For 10 crystals of space group R-3m we computed the mean nearest-neighbour distance and density with HSEsol in the unnamed code, and the results are collected in the table. Unlike the other columns, the mean atomic mass needs no calculation. It follows from the formula.

| crystal | mean nearest-neighbour distance (Å) | mean atomic mass (u) | density (g/cm³) |
|---|---|---|---|
| SrNiF6 | 1.860 | 32.54 | 4.6 |
| SrNiCl6 | 2.289 | 44.88 | 3.1 |
| InAgO2 | 2.082 | 63.67 | 7.4 |
| Zr2C | 2.273 | 64.82 | 6.4 |
| HfZn3Al3 | 2.778 | 65.08 | 6.1 |
| SrNiBr6 | 2.451 | 78.22 | 4.4 |
| HfZn3Ga3 | 2.743 | 83.40 | 7.9 |
| Hf2C | 2.249 | 123.00 | 12.7 |
| Ta2C | 2.159 | 124.64 | 15.2 |
| Au3Pt2 | 2.817 | 196.21 | 20.4 |

Among these crystals, SrNiCl6 has the lowest density, 3.1 g/cm³, while Au3Pt2 has the highest density, 20.4 g/cm³. Most crystals with a higher density also show a higher mean atomic mass, but this holds as a tendency rather than a rule. The tendency does not hold for InAgO2 and SrNiBr6. The density of InAgO2 is higher, 7.4 g/cm³ compared with 4.4 g/cm³, but its mean atomic mass, 63.67 u, is lower than that of SrNiBr6, 78.22 u. The lower density of SrNiBr6 comes from the space its atoms fill. At 29.55 Å³ per atom, against 14.35 Å³ for InAgO2, this more than offsets their greater mass.